Each row holds one of 14 crystals that contain indium. The columns give bulk modulus and formation energy. The values come from calculations with PET-OMat-S in UPET 0.3.1.

```json
[
  {"crystal": "YSc2InN4", "structure": "Cmmm", "bulk modulus (GPa)": 167.58, "formation energy (eV/atom)": -1.31},
  {"crystal": "Y2ScAl2InN6", "structure": "C2/m", "bulk modulus (GPa)": 131.38, "formation energy (eV/atom)": -1.12},
  {"crystal": "Na2In3AgS6", "structure": "C2/m", "bulk modulus (GPa)": 49.43, "formation energy (eV/atom)": -0.71},
  {"crystal": "NbInS4", "structure": "R-3m", "bulk modulus (GPa)": 77.55, "formation energy (eV/atom)": -0.48},
  {"crystal": "Y4InAgHg2", "structure": "R-3m", "bulk modulus (GPa)": 58.82, "formation energy (eV/atom)": -0.47},
  {"crystal": "ZnGaInTe4", "structure": "I-4", "bulk modulus (GPa)": 27.04, "formation energy (eV/atom)": -0.39},
  {"crystal": "Al2GaIn2As5", "structure": "Imm2", "bulk modulus (GPa)": 57.38, "formation energy (eV/atom)": -0.34},
  {"crystal": "Li2In5Ag", "structure": "I4/mmm", "bulk modulus (GPa)": 39.49, "formation energy (eV/atom)": -0.16},
  {"crystal": "Al2GaInSb4", "structure": "I-42m", "bulk modulus (GPa)": 45.39, "formation energy (eV/atom)": -0.13},
  {"crystal": "MnInNiAu", "structure": "P-43m", "bulk modulus (GPa)": 107.75, "formation energy (eV/atom)": -0.05},
  {"crystal": "AlGa2In3N6", "structure": "C2/m", "bulk modulus (GPa)": 178.70, "formation energy (eV/atom)": -0.01},
  {"crystal": "In2AgSn", "structure": "P4/mmm", "bulk modulus (GPa)": 45.69, "formation energy (eV/atom)": 0.01},
  {"crystal": "Cr4GaIn", "structure": "P4/nmm", "bulk modulus (GPa)": 116.84, "formation energy (eV/atom)": 0.13},
  {"crystal": "InBiN2", "structure": "R-3m", "bulk modulus (GPa)": 152.49, "formation energy (eV/atom)": 0.52}
]
```

The bulk modulus does not follow the formation energy in any clear way here. Of the crystals in the table, AlGa2In3N6 has the highest bulk modulus, at 178.70 GPa. The lowest bulk modulus belongs to ZnGaInTe4, at 27.04 GPa. In the table, 4 crystals contain nitrogen. Their mean bulk modulus is 157.54 GPa, against 62.54 GPa for the rest.